Results for crystals that contain ruthenium: density of states near the Fermi level and mean nearest-neighbour distance

For 19 crystals that contain ruthenium, the density of states near the Fermi level and mean nearest-neighbour distance were calculated with PBE. The calculations were performed with VASP, and the results are collected in the table. Mean atomic masses were obtained from the chemical formulas rather than from the calculations.

\begin{tabular}{lrrrr}
\hline
crystal & structure & mean atomic mass (u) & DOS within 0.2 eV of the Fermi level (states/eV per atom) & mean nearest-neighbour distance (Å) \\
\hline
PtRuW2 & Pmm2 & 166.0 & 0.79 & 2.7477 \\
Ir3Ru7 & P3m1 & 128.4 & 0.85 & 2.6594 \\
TiTaRu2 & Pmma & 107.7 & 0.69 & 2.6606 \\
PdRu4 & P-3m1 & 102.1 & 0.99 & 2.6514 \\
NbRu2Mo & I4/mmm & 97.7 & 1.21 & 2.7593 \\
Pt2RuMo3Si3 & P3m1 & 95.9 & 0.38 & 2.5131 \\
Ti2NbRu4Mo & Pmmm & 86.1 & 0.88 & 2.6586 \\
HfRu2MoN2 & P4mm & 84.1 & 0.81 & 2.0705 \\
Al2NiIrRu & I4mm & 81.2 & 0.98 & 2.4841 \\
CoRu & P3m1 & 80.0 & 1.12 & 2.5238 \\
Al3PtRhRu & P4mm & 80.0 & 0.23 & 2.5861 \\
RuWN2 & P6\_3/mmc & 78.2 & 0.75 & 2.1538 \\
ZrHf2RuN4 & Pmmm & 75.7 & 0.35 & 2.2199 \\
RuSi & NiAs type & 64.6 & 0.54 & 2.4345 \\
Al2CoCuRu2 & Cmmm & 63.1 & 0.82 & 2.5348 \\
Cr6RhRuN2 & P4/mmm & 54.4 & 1.32 & 2.0586 \\
NiRuSi3 & I4mm & 48.8 & 0.62 & 2.3821 \\
NiRu2Si6 & P-3m1 & 47.7 & 0.42 & 2.4022 \\
CaRuSO2 & P4/mmm & 41.0 & 0.56 & 2.2131 \\
\hline
\end{tabular}

In general, a higher mean atomic mass is accompanied by a larger mean nearest-neighbour distance. One deviation from the trend is found when HfRu2MoN2 is compared with Al2CoCuRu2: with a higher mean atomic mass (84.1 u against 63.1 u), HfRu2MoN2 nevertheless has a mean nearest-neighbour distance that is smaller (2.0705 Å against 2.5348 Å). Of the crystals listed, NbRu2Mo has the largest mean nearest-neighbour distance (2.7593 Å) and Cr6RhRuN2 the smallest mean nearest-neighbour distance (2.0586 Å).